Calculated values of outward shift of the neighbours, defect formation energy, maximum shift of a host atom and maximum gap near the Fermi level are given below for 19 point defects in crystals that contain phosphorus. All were obtained with r2SCAN using the unnamed plane-wave code.

| crystal | crystal structure | defect | mean outward shift of neighbours (Å) | defect formation energy (eV) | max. shift of a host atom (Å) | max. gap near the Fermi level (eV) |
|---|---|---|---|---|---|---|
| Ga4PN3 | P-43m | N-on-P antisite, cell of 64 atoms | -0.2 | -1.59 | 0.24 | 0.30 |
| Al4SbAs2P | P-42m | As-on-Sb antisite, cell of 64 atoms | -0.1 | -1.02 | 0.14 | 1.07 |
| AlIn3P4 | P-43m | Al-on-In antisite, cell of 32 atoms | -0.1 | -0.67 | 0.15 | 1.72 |
| In7As5P2 | R3m | As-on-P antisite (site 2 of 2), cell of 42 atoms | 0.1 | -0.07 | 0.06 | 0.28 |
| Ga2InP3 | P6_3mc | In-on-Ga antisite (site 2 of 2), cell of 36 atoms | 0.1 | 0.27 | 0.15 | 1.28 |
| Al2SbP | P3m1 | Sb-on-P antisite, cell of 36 atoms | 0.2 | 0.73 | 0.22 | 0.79 |
| Al3B2AsP4 | R3m | B-on-Al antisite (site 3 of 3), cell of 40 atoms | -0.2 | 0.89 | 0.27 | 0.54 |
| Ga3In2P3S3 | Pmm2 | S vacancy (2-fold site), cell of 32 atoms | -0.4 | 1.36 | 0.43 | 1.15 |
| GaP | zinc blende | P-on-Ga antisite, cell of 32 atoms | 0.1 | 2.21 | 0.06 | 0.74 |
| TiPBr | – | P-on-Ti antisite, sheet, cell of 36 atoms | 0.0 | 2.24 | 0.13 | 0.93 |
| Al2AsP | R3m | P-on-Al antisite (next to 3 As and 1 P), cell of 64 atoms | 0.1 | 3.31 | 0.14 | 0.98 |
| GaAlP2 | P3m1 | P-on-Al antisite, cell of 36 atoms | 0.0 | 3.42 | 0.07 | 0.57 |
| Ga2AsP | Cm | As vacancy (site 1 of 2), cell of 31 atoms | -0.2 | 3.87 | 0.57 | 0.93 |
| In4SbAsP2 | Amm2 | In vacancy (next to 2 As and 2 P), cell of 31 atoms | -0.2 | 4.02 | 0.29 | 0.35 |
| Al2Ga4InP7 | R3m | In-on-P antisite (site 3 of 7), cell of 42 atoms | 0.2 | 4.26 | 0.23 | 0.79 |
| Ca3As2P | P-62m | Ca vacancy (site 2 of 2), cell of 35 atoms | 0.1 | 4.34 | 0.13 | 0.24 |
| Al5As2P3 | I-4m2 | Al-on-P antisite (site 1 of 2), cell of 50 atoms | 0.2 | 4.59 | 0.20 | 0.43 |
| Ga3In4AsP6 | Cm | In vacancy (site 2 of 4), cell of 27 atoms | -0.2 | 4.63 | 0.19 | 1.10 |
| Al6GaP7 | Cm | P vacancy (site 1 of 7), cell of 41 atoms | -0.2 | 4.76 | 0.39 | 1.42 |

No clear relation between the maximum shift of a host atom and the defect formation energy is apparent in this table. For the defect energies, neutral defects and exchange of atoms with the pure elements are assumed.